# Crystals that contain bromine: mean nearest-neighbour distance, density and band gap

Here we give the mean nearest-neighbour distance, density and band gap of 13 crystals that contain bromine. The values come from PBE calculations in VASP.

| crystal | mean nearest-neighbour distance (Å) | density (g/cm³) | band gap (eV) |
|---|---|---|---|
| Cs2Na2PBr (P4mm) | 3.21 | 3.18 | 0.41 |
| Rb6Br4O (R-3c) | 3.04 | 3.26 | 1.52 |
| Cs3Na2Br5 (I4/mmm) | 3.27 | 3.28 | 3.61 |
| K2PbPBr (Cmmm) | 3.01 | 3.56 | 0.00 |
| Cs2TeBr6 (Fm-3m) | 3.02 | 3.99 | 2.16 |
| Cs2PbPBr (Cmmm) | 3.13 | 4.27 | 0.00 |
| Cs3Bi2Br9 (P-3m1) | 3.10 | 4.33 | 2.61 |
| CsGeI2Br (Fmmm) | 3.15 | 4.39 | 1.42 |
| Cu3Ag2BrCl4 (R3m) | 2.42 | 4.52 | 0.15 |
| CsSnPbBr5 (Fmmm) | 3.01 | 4.79 | 2.56 |
| Zn4CBr4 (I4/mmm) | 2.51 | 5.79 | 0.00 |
| Ag2IBr (Imm2) | 2.93 | 6.48 | 0.65 |
| AuBr (rock salt) | 2.89 | 9.53 | 0.00 |

The density is highest for AuBr (9.53 g/cm³) and lowest for Cs2Na2PBr (3.18 g/cm³). The mean nearest-neighbour distance and the density tend to move in opposite ways. A larger mean nearest-neighbour distance usually comes with a lower density. Among the departures from this tendency is CsGeI2Br. Its mean nearest-neighbour distance of 3.15 Å exceeds the 3.01 Å of K2PbPBr, whereas its density (4.39 g/cm³) is higher than the 3.56 g/cm³ found for K2PbPBr. The same happens with Ag2IBr and Cu3Ag2BrCl4. Here Ag2IBr has the larger mean nearest-neighbour distance (2.93 Å, while Cu3Ag2BrCl4 has 2.42 Å). Still, Ag2IBr has the higher density: 6.48 g/cm³ against 4.52 g/cm³.